## Calculated change in volume per atom, distance to the site's neighbours and maximum gap near the Fermi level of point defects in crystals that contain indium

This table shows the change in volume per atom, distance to the site's neighbours and maximum gap near the Fermi level of 10 point defects in crystals that contain indium. None of the values is measured: all were calculated in VASP with rev-vdW-DF2.

| crystal | crystal structure | defect | change in volume (%) | mean distance to neighbours (Å) | max. gap near the Fermi level (eV) |
|---|---|---|---|---|---|
| InI | Cmcm | Te-doped, cell of 24 atoms | -3.369 | 3.158 | 0.83 |
| InBr | Cmcm | 8.33% S | -5.212 | 2.876 | 0.61 |
| GaIn3Se2S2 | Pm | 12.5% Br | 0.775 | 2.831 | 0.42 |
| Ga2In2Te3S | P3m1 | Cd-doped, cell of 32 atoms | -1.519 | 2.805 | 0.27 |
| AlInTeSe | P3m1 | 12.5% Sb | 1.011 | 2.662 | 0.46 |
| Ga3InSe4 | P3m1 | Te-doped, cell of 32 atoms | 1.474 | 2.659 | 0.39 |
| Ga3InS4 | P3m1 | Te-doped, cell of 32 atoms | 3.067 | 2.624 | 0.98 |
| InSe | R3m | Ni-doped, cell of 28 atoms | -5.473 | 2.616 | 0.34 |
| Ga2In2Se3S | P3m1 | Mn-doped, cell of 32 atoms | -1.409 | 2.426 | 0.24 |
| NbInTl4S6 | Cm | 8.33% P | -0.641 | 2.353 | 0.62 |

The maximum gap near the Fermi level and the distance to the site's neighbours seem to vary independently of each other in this table.